### Volume per atom and density, computed for crystals of space group C2/m that contain nitrogen

For 8 crystals of space group C2/m that contain nitrogen, this entry gives volume per atom and density as obtained from MACE-MPA-0 calculations in MACE. The mean atomic mass is not a calculated result. It follows from the chemical formula. Some of these crystals exist only on paper, and calculations like these do not tell whether all of them can be made.

| crystal | volume per atom (Å³) | mean atomic mass (u) | density (g/cm³) |
|---|---|---|---|
| Ti2NbVN4 | 9.6 | 37 | 6.36 |
| YSc2GaN4 | 12.2 | 38 | 5.19 |
| Sc3Al2GaN6 | 10.4 | 29 | 4.54 |
| Nb3CrN4 | 10.5 | 48 | 7.63 |
| YSc2AlN4 | 11.6 | 33 | 4.67 |
| YSc5N6 | 12.1 | 33 | 4.54 |
| YSc2InN4 | 12.7 | 44 | 5.73 |
| ScAl3N4 | 10.8 | 23 | 3.50 |

Of the crystals listed, Nb3CrN4 has the highest density, 7.63 g/cm³, and ScAl3N4 the lowest, 3.50 g/cm³. The mean atomic mass and the density mostly rise together in this table. Against the trend, YSc2GaN4 combines a higher mean atomic mass than Ti2NbVN4 (38 u versus 37 u) with a lower density (5.19 g/cm³ versus 6.36 g/cm³). Volumes per atom of 12.2 Å³ for YSc2GaN4 and 9.6 Å³ for Ti2NbVN4 explain the order. The atoms of YSc2GaN4 are heavier, yet they take up more room by a greater factor, so YSc2GaN4 is the less dense crystal. Down one group of the periodic table, with only one element changed, the density rises at each step: YSc2AlN4 4.67 g/cm³, YSc2GaN4 5.19 g/cm³, YSc2InN4 5.73 g/cm³.